## Computed minimum direct gap and ionisation energy for films that contain selenium

Here I report calculated minimum direct gap and ionisation energy for 7 films that contain selenium. All values come from PBE+D3(BJ) calculations carried out in GPAW 26.7.0. Before these calculations, I relaxed the crystal structures with a different method, r2SCAN.

```
crystal           crystal structure    film  minimum direct gap (eV)  ionisation energy (eV)
BeSe(110)               zinc blende  14.6 Å                     4.21                    5.86
MgSe(11-20)                wurtzite  10.6 Å                     2.86                    6.19
MgCdSe2(11-20)                  R3m   4.3 Å                     2.67                    6.11
Zn2CdSeS2(11-20)               P3m1   3.9 Å                     2.43                    6.00
Na4SeS(101)                  P4/mmm  15.3 Å                     2.26                    3.99
CdSe(10-10)                wurtzite   7.6 Å                     1.42                    5.72
TlCuSe2(110)                  I-42d   8.3 Å                     0.20                    4.89
```

I observe a tendency for the ionisation energy to increase along with the minimum direct gap, with some exceptions. Compare BeSe(110) and MgCdSe2(11-20). The minimum direct gap of BeSe(110) is larger (4.21 eV against 2.67 eV), but its ionisation energy is lower (5.86 eV against 6.11 eV), contrary to the tendency.